# Crystals of space group P-6m2: volume per atom, formation energy and density

This file holds volume per atom, formation energy and density for 9 crystals of space group P-6m2. The values come from PBE+D3(BJ) calculations run in GPAW 26.7.0. The column for mean atomic mass is taken from the formula. No calculation was needed for it.

```json
[
  {"crystal": "NbFeS4", "mean atomic mass (u)": 46, "volume per atom (Å³)": 17.16, "formation energy (eV/atom)": -0.7841, "density (g/cm³)": 4.5},
  {"crystal": "HfW3S8", "mean atomic mass (u)": 82, "volume per atom (Å³)": 18.27, "formation energy (eV/atom)": -1.0329, "density (g/cm³)": 7.5},
  {"crystal": "NbVSe4", "mean atomic mass (u)": 77, "volume per atom (Å³)": 20.25, "formation energy (eV/atom)": -0.7665, "density (g/cm³)": 6.3},
  {"crystal": "HfTaW2S8", "mean atomic mass (u)": 82, "volume per atom (Å³)": 18.66, "formation energy (eV/atom)": -1.0951, "density (g/cm³)": 7.3},
  {"crystal": "TaAlSe4", "mean atomic mass (u)": 87, "volume per atom (Å³)": 20.86, "formation energy (eV/atom)": -0.5814, "density (g/cm³)": 6.9},
  {"crystal": "NbBiAs2Cl2", "mean atomic mass (u)": 87, "volume per atom (Å³)": 21.56, "formation energy (eV/atom)": -0.2246, "density (g/cm³)": 6.7},
  {"crystal": "PtMoSe4", "mean atomic mass (u)": 101, "volume per atom (Å³)": 20.01, "formation energy (eV/atom)": -0.2578, "density (g/cm³)": 8.4},
  {"crystal": "NbCoS4", "mean atomic mass (u)": 47, "volume per atom (Å³)": 17.12, "formation energy (eV/atom)": -0.7361, "density (g/cm³)": 4.5},
  {"crystal": "NbSbTe4", "mean atomic mass (u)": 121, "volume per atom (Å³)": 27.20, "formation energy (eV/atom)": -0.1598, "density (g/cm³)": 7.4}
]
```

- NbSbTe4 has the highest formation energy in the table, -0.1598 eV/atom. HfTaW2S8 has the lowest formation energy, -1.0951 eV/atom.
- Crystals with a higher formation energy mostly have a larger volume per atom as well. There are exceptions.
- Compare NbCoS4 and HfTaW2S8. NbCoS4 has the higher formation energy, -0.7361 eV/atom against -1.0951 eV/atom. But its volume per atom is smaller, 17.12 Å³ against 18.66 Å³.
- The 4 crystals that contain sulfur have a mean formation energy of -0.9121 eV/atom. The others have a mean of -0.3980 eV/atom.